For 13 point defects in crystals that contain gallium, substitution energy, change in volume per atom and distance to the site's neighbours were calculated with MACE-MPA-0+D3(BJ), using MACE. The table gives the results.

| crystal | crystal structure | defect | substitution energy (eV) | change in volume (%) | mean distance to neighbours (Å) |
|---|---|---|---|---|---|
| Ga4SbAsP2 | P3m1 | Si-doped, cell of 32 atoms | 0.102 | −2.09 | 2.36 |
| Al2Ga3As5 | R3m | Fe-doped, cell of 30 atoms | 1.466 | −0.83 | 2.37 |
| Al4GaSb2As3 | Imm2 | Si-doped, cell of 30 atoms | 1.057 | −0.78 | 2.46 |
| Ga3In2As4P | R3m | Si-doped, cell of 30 atoms | 0.974 | −0.72 | 2.41 |
| GaAlP2 | P-4m2 | Zn-doped, cell of 32 atoms | 0.675 | 0.26 | 2.36 |
| GaIn3Se2S2 | P3m1 | Cd-doped, −3% biaxial strain in the (0001) plane, cell of 32 atoms | 1.073 | 0.32 | 2.65 |
| Ga4SnSb2Se | I-42m | Te-doped, cell of 32 atoms | −0.370 | 0.36 | 2.74 |
| GaAlN2 | Cm | C-doped, cell of 36 atoms | 3.360 | 0.52 | 1.93 |
| Sc2GaInO6 | R3 | Zn-doped, cell of 40 atoms | 2.346 | 1.11 | 2.13 |
| LiGaS2 | R3m | Hg-doped, cell of 28 atoms | 2.228 | 1.79 | 2.56 |
| GaN | zinc blende | Pb-doped, cell of 54 atoms | 3.721 | 1.86 | 2.16 |
| ScGaO3 | Cm | Cd-doped, cell of 30 atoms | 6.458 | 2.11 | 2.32 |
| MgGa2O4 | spinel | In-doped, cell of 28 atoms | 3.464 | 2.81 | 2.06 |

Mostly, the substitution energy is higher in crystals whose change in volume per atom is larger. Te-doped Ga4SnSb2Se and Fe-doped Al2Ga3As5 go against this. Te-doped Ga4SnSb2Se has the larger change in volume per atom (0.36 % against −0.83 %), yet its substitution energy is lower: −0.370 eV against 1.466 eV. Averaged over the 3 crystals that contain oxygen, the substitution energy comes to 4.089 eV. Over the others it comes to 1.429 eV. Cd-doped ScGaO3 has the highest substitution energy in the table, 6.458 eV. Te-doped Ga4SnSb2Se has the lowest, −0.370 eV. The defects are neutral. Their energies refer to atoms exchanged with the pure elements.